**Table of mean nearest-neighbour distances for crystals that contain tantalum**

Calculations with PBE in VASP provided the mean nearest-neighbour distances of the 12 crystals that contain tantalum in the table. Values of the mean atomic mass were obtained from the formula, not from the calculations.

| crystal | mean nearest-neighbour distance (Å) | mean atomic mass (u) |
|---|---|---|
| TaNbW2 (C2/m) | 2.80 | 160 |
| TiTa2W2 (Cm) | 2.76 | 155 |
| Ta2C (CdI2 type) | 2.20 | 125 |
| Ta4GeC3 (P-43m) | 2.16 | 104 |
| Ta2Se8I (I422) | 2.55 | 102 |
| TaW2N3 (P-6m2) | 2.21 | 98 |
| Ta5MoN6 (P-31m) | 2.23 | 90 |
| ZrTaSi2Ge2 (P2) | 2.65 | 79 |
| TaNb2CN2 (P3m1) | 2.23 | 68 |
| ZrHf2TaO8 (C222) | 2.05 | 63 |
| Ti7TaSiC3 (Cm) | 2.14 | 48 |
| NaLiTaNbO6 (Cm) | 1.93 | 40 |

A higher mean atomic mass is mostly accompanied by a larger mean nearest-neighbour distance in this table. Ta2C and ZrTaSi2Ge2 do not follow this trend. Ta2C has the higher mean atomic mass (125 u against 79 u), but its mean nearest-neighbour distance is smaller (2.20 Å against 2.65 Å). Of the crystals in the table, TaNbW2 has the largest mean nearest-neighbour distance (2.80 Å) and NaLiTaNbO6 the smallest mean nearest-neighbour distance (1.93 Å).